# Density, mean nearest-neighbour distance and formation energy for a set of crystals that contain iridium

This section reports the density, mean nearest-neighbour distance and formation energy of 7 crystals that contain iridium. The values were computed at the r2SCAN level using VASP 6.6.1. Unlike the other columns, the mean atomic mass comes from the formula alone.

```
crystal	density (g/cm³)	mean nearest-neighbour distance (Å)	mean atomic mass (u)	formation energy (eV/atom)
Al3Cu3Ir2 (P3m1)	9.52	2.4695	82.00	-0.41
PtIrSiGe (Pmn2_1)	13.28	2.4358	122.00	-0.61
IrC (Pnma)	14.76	1.9745	102.12	0.76
CuIr (P-1)	15.38	2.4354	127.88	0.44
Ag3Ir3W4Mo2 (Pm)	16.37	2.7204	152.29	0.25
Ta2Pd5Ir5 (P2/m)	17.19	2.7303	154.59	-0.27
Ir3W (P6_3/mmc)	21.73	2.7177	190.12	-0.36
```

The density ranges from 9.52 g/cm³ for Al3Cu3Ir2 to 21.73 g/cm³ for Ir3W. Where the density is higher, the mean atomic mass is mostly higher too. The tendency does not hold for IrC and PtIrSiGe: IrC has the higher density, 14.76 g/cm³ against 13.28 g/cm³, but a lower mean atomic mass, 102.12 u against 122.00 u. The heavier atoms of PtIrSiGe would, taken alone, make it denser than IrC. Its atoms, however, take up more room. The volume per atom is 15.3 Å³ for PtIrSiGe and 11.5 Å³ for IrC. Since density is mean atomic mass over volume per atom, this difference decides the outcome.